We run GPAW 26.7.0 with HSE06@PBE on 8 films that contain chlorine and report their calculated ionisation energy, electron affinity and minimum direct gap in the table. A relaxation with PBEsol precedes these calculations and fixes the structures.

| crystal | crystal structure | film | ionisation energy (eV) | electron affinity (eV) | minimum direct gap (eV) |
|---|---|---|---|---|---|
| BaCSNCl(010) | P2_1/m | 4.6 Å | 7.19 | 1.822 | 5.37 |
| K2MgCl4(100) | I4/mmm | 9.8 Å | 7.30 | 1.423 | 6.25 |
| LiCl(001) | rock salt | 15.4 Å | 8.02 | 0.903 | 7.14 |
| AgCl(10-10) | wurtzite | 7.3 Å | 7.23 | 4.412 | 2.82 |
| SrClF(11-20) | P6_3/mmc | 4.1 Å | 8.83 | 1.628 | 7.20 |
| RbGeCl3(100) | P2_1/m | 10.9 Å | 6.54 | 1.812 | 4.77 |
| Na3Li3I2Cl4(110) | P2/m | 6.9 Å | 6.81 | 1.789 | 5.06 |
| NaAgBrCl(11-20) | R3m | 8.1 Å | 6.63 | 2.894 | 3.76 |

A larger electron affinity tends to go with a smaller minimum direct gap in this set. An exception is BaCSNCl(010), whose electron affinity of 1.822 eV is larger than that of RbGeCl3(100) (1.812 eV), while its minimum direct gap, 5.37 eV, is larger than that of RbGeCl3(100), 4.77 eV. At 4.412 eV, the electron affinity of AgCl(10-10) exceeds that of every other crystal here, and at 0.903 eV, the electron affinity of LiCl(001) falls below all the rest.